**Computed volume per atom and density across crystals of space group Pmc2_1 that contain oxygen**

This table contains 11 crystals of space group Pmc2_1 that contain oxygen and their volume per atom and density, each calculated with PET-OMat-S in UPET.

\begin{tabular}{lrr}
\hline
crystal & volume per atom (Å³) & density (g/cm³) \\
\hline
MgCoO2 & 12.27 & 3.90 \\
MgSnO2 & 17.48 & 4.16 \\
MnZnO2 & 13.28 & 4.76 \\
MnFeH2O4 & 8.90 & 4.12 \\
TiSiO4 & 19.63 & 1.97 \\
ZnCdO2 & 14.56 & 5.98 \\
BaTi2PbO6 & 13.31 & 6.69 \\
MgCuO2 & 12.00 & 4.15 \\
TaSbO5 & 14.14 & 6.42 \\
HfWO5 & 17.78 & 5.90 \\
TiWO5 & 16.80 & 4.40 \\
\hline
\end{tabular}

BaTi2PbO6 shows the highest density, 6.69 g/cm³, while TiSiO4 shows the lowest density, 1.97 g/cm³. The density and the volume per atom show no clear relation in this table. Dividing the mean atomic mass by the volume per atom gives the density. In units of u and Å³, a factor of 1.6605 is needed to express it in g/cm³. The density of MgSnO2 (4.16 g/cm³) is close to that of MnFeH2O4 (4.12 g/cm³), whereas the volume per atom differs markedly, at 17.48 Å³ and 8.90 Å³.